**Mean nearest-neighbour distance, formation energy and density calculated for crystals of four elements**

The table lists the mean nearest-neighbour distance, formation energy and density of 16 crystals of four elements, calculated with PBEsol in Quantum ESPRESSO 7.5. The mean atomic mass is derived from the composition and does not depend on the calculations.

| crystal | structure | mean nearest-neighbour distance (Å) | formation energy (eV/atom) | density (g/cm³) | mean atomic mass (u) |
|---|---|---|---|---|---|
| Ca4LiB3N6 | Im-3m | 1.738 | −1.238 | 2.70 | 20.3 |
| Mg3ZnGe2O8 | R-3m | 1.870 | −2.208 | 4.80 | 29.4 |
| Sc4Cu3AgO8 | R-3m | 1.922 | −2.394 | 4.92 | 37.9 |
| AlCdNi6C2 | P4/mmm | 2.027 | −0.151 | 8.02 | 51.6 |
| Sc2Ga3InN6 | P-3m1 | 2.170 | −0.736 | 6.57 | 41.5 |
| ZrTaNb4N6 | P3m1 | 2.191 | −1.429 | 9.49 | 60.7 |
| TiCrAlC | P-3m1 | 2.192 | −0.473 | 4.76 | 34.7 |
| InBSbP | Pmm2 | 2.195 | 0.172 | 5.47 | 69.6 |
| ZrNbCN | P4/nmm | 2.207 | −1.287 | 7.63 | 52.5 |
| Y2Sc5AlN8 | C222 | 2.223 | −1.819 | 4.80 | 33.9 |
| CoNiRuSi6 | P3m1 | 2.311 | −0.460 | 5.35 | 43.0 |
| KLaCd2O4 | P4/mmm | 2.319 | −1.719 | 6.07 | 58.4 |
| Al2GaAsP2 | Imm2 | 2.384 | −0.472 | 3.41 | 43.4 |
| AlIn3As3P | Pm | 2.507 | −0.260 | 5.01 | 78.4 |
| La2CuAgSi2 | P-6m2 | 2.692 | −0.568 | 6.41 | 84.2 |
| GaInBiSb | R3m | 2.755 | 0.014 | 6.45 | 128.8 |

The mean nearest-neighbour distance and the mean atomic mass tend to rise together: a larger mean nearest-neighbour distance usually comes with a higher mean atomic mass. Y2Sc5AlN8 and AlCdNi6C2 run against this tendency. The mean nearest-neighbour distance is 2.223 Å for Y2Sc5AlN8 and 2.027 Å for AlCdNi6C2, but the mean atomic mass of Y2Sc5AlN8, 33.9 u, is lower than that of AlCdNi6C2, 51.6 u. The largest mean nearest-neighbour distance belongs to GaInBiSb (2.755 Å). The smallest belongs to Ca4LiB3N6 (1.738 Å).